### Band gaps for crystals of space group P4/mmm

Below are the band gaps of 8 crystals of space group P4/mmm. These were computed, not measured. We used LDA (VWN) as run in FLEUR. Before these calculations, the structures were relaxed with PBE. The mean atomic mass came from the formula alone, not from the calculations.

```
crystal	band gap (eV)	mean atomic mass (u)
Ta2Cu	0.0	142
CuBiS2	0.0	84
TiVC2	0.0	31
Sc3GaN4	0.2	33
BaSrTi2O6	1.7	42
TiSnPb2O6	1.8	68
Sr2ZrSnO6	2.3	48
BaSrZr2O6	3.1	50
```

Among the crystals that contain oxygen, 4 in all, the band gap averaged 2.2 eV. The remaining crystals averaged 0.1 eV. In these crystals, the band gap did not follow the mean atomic mass in any clear way.